### Point defects in crystals that contain sulfur: distance to the site's neighbours and change in volume per atom

Here are calculated distance to the site's neighbours and change in volume per atom for 10 point defects in crystals that contain sulfur. The calculations were done with PET-OMat-S in UPET.

```
crystal    crystal structure                      defect  mean distance to neighbours (Å)  change in volume (%)
BaNa4S2I2             P4/mmm                      25% Te                             3.66                  −0.6
ThS2                    Pnma   I-doped, cell of 24 atoms                             3.31                   4.1
Pb4Se3S                Pm-3m  Bi-doped, cell of 32 atoms                             3.01                  −0.1
ZnS              zinc blende  Pb-doped, cell of 32 atoms                             2.77                   3.8
In2S3                   R-3c  Fe-doped, cell of 40 atoms                             2.54                  −1.2
HgS                 wurtzite  In-doped, cell of 36 atoms                             2.53                   0.1
MgS                 wurtzite                    2.78% As                             2.51                   0.7
Mg2ZnS3                P-3m1  Al-doped, cell of 24 atoms                             2.50                  −0.4
Cu3AsS4               Pmn2_1  Ni-doped, cell of 32 atoms                             2.21                  −0.4
MgSO4                   Cmcm                      25% Cu                             2.16                   0.8
```

The largest change in volume per atom in the table belongs to I-doped ThS2 (4.1 %), the smallest to Fe-doped In2S3 (−1.2 %). Between distance to the site's neighbours and change in volume per atom there is no clear pattern in this table.